### Computed work function and mean nearest-neighbour distance of films with (10-10) faces

The table lists 17 films with (10-10) faces with their work function and mean nearest-neighbour distance. All values were calculated with r2SCAN in the unnamed code.

| crystal | crystal structure | film | work function (eV) | mean nearest-neighbour distance (Å) |
|---|---|---|---|---|
| Pd3Te4Se2(10-10) | – | 11 Å, Se at the surface | 5.37 | 2.630 |
| NiCu(10-10) | R-3m | 4.3 Å | 4.84 | 2.369 |
| ZrTa2N3(10-10) | P-62m | 4.6 Å | 4.83 | 1.991 |
| Ru(10-10) | – | 12 Å, Ru at the surface | 4.81 | 2.617 |
| CuAuGeSn(10-10) | – | 7 Å, Ge at the surface | 4.50 | 2.558 |
| Fe2Co3Ge(10-10) | P-3m1 | 6.9 Å | 4.38 | 2.391 |
| WN(10-10) | wurtzite | 7.5 Å | 4.35 | 1.969 |
| InSn(10-10) | NiAs type | 8.0 Å | 4.27 | 3.012 |
| Mo2C(10-10) | P-31m | 4.5 Å | 4.24 | 2.060 |
| Ta5Nb10P6N9(10-10) | – | 7 Å, P at the surface | 4.21 | 2.258 |
| NbSiC2(10-10) | P6_3mc | 11.0 Å | 3.89 | 1.919 |
| LuS(10-10) | NiAs type | 15.7 Å | 3.83 | 2.689 |
| Zr6ZnSb2(10-10) | P-62m | 13.2 Å | 3.66 | 2.845 |
| ZrN(10-10) | NiAs type | 11.1 Å | 3.60 | 2.250 |
| NbC(10-10) | NiAs type | 10.8 Å | 3.55 | 2.192 |
| ThRh2(10-10) | P6_3/mmc | 16.2 Å | 3.33 | 2.708 |
| CaLi2(10-10) | P6_3/mmc | 5.3 Å | 2.79 | 3.172 |

The work function varies without a clear pattern when the crystals are compared by mean nearest-neighbour distance.